Lattice parameter a, density, Drude plasma energy and formation energy of crystals of space group R3m

Calculations with PBEsol in Quantum ESPRESSO 7.5 supplied the lattice parameter a, density, Drude plasma energy and formation energy shown for the 14 crystals of space group R3m in this table.

| crystal | a (Å) | density (g/cm³) | Drude plasma energy (eV) | formation energy (eV/atom) |
|---|---|---|---|---|
| TaVWC2 | 3.016 | 12.98 | 5.59 | -0.4171 |
| TaNbMoC2 | 3.093 | 10.78 | 5.64 | -0.4999 |
| ZrHfN2 | 3.461 | 8.43 | 5.19 | -1.5761 |
| HfTiN2 | 3.336 | 8.06 | 4.49 | -1.5683 |
| ZrNbC | 3.213 | 7.14 | 4.50 | -0.5762 |
| BaNiCu2 | 4.164 | 6.75 | 4.60 | 0.0031 |
| TiVMoC2 | 2.994 | 6.68 | 4.20 | -0.5490 |
| Ti2InN | 3.043 | 6.65 | 3.23 | -1.2133 |
| InBSbN | 3.620 | 6.34 | 2.27 | 0.0743 |
| BaZn2Ni | 4.265 | 6.25 | 4.72 | -0.1734 |
| Ti2GaN | 2.965 | 5.88 | 3.61 | -1.3360 |
| ZrTiVC2 | 3.097 | 5.82 | 3.62 | -0.6186 |
| TiVC | 2.983 | 5.23 | 4.30 | -0.5888 |
| Ti2AlN | 2.955 | 4.41 | 3.71 | -1.2883 |

Sorting the table by Drude plasma energy shows the density changing in the same direction in most cases, if not in all. Not every pair follows it, however. For TiVC the Drude plasma energy is 4.30 eV and for Ti2InN it is 3.23 eV, so TiVC has the higher Drude plasma energy, but its density of 5.23 g/cm³ is lower than the 6.65 g/cm³ found for Ti2InN. Ti2AlN is also an exception when set beside InBSbN, because its Drude plasma energy of 3.71 eV is higher than the 2.27 eV of InBSbN while its density of 4.41 g/cm³ is lower than the 6.34 g/cm³ of InBSbN. In the sequence Ti2AlN 3.71 eV, Ti2GaN 3.61 eV, Ti2InN 3.23 eV, only one element changes, descending its group, and the Drude plasma energy goes down each time.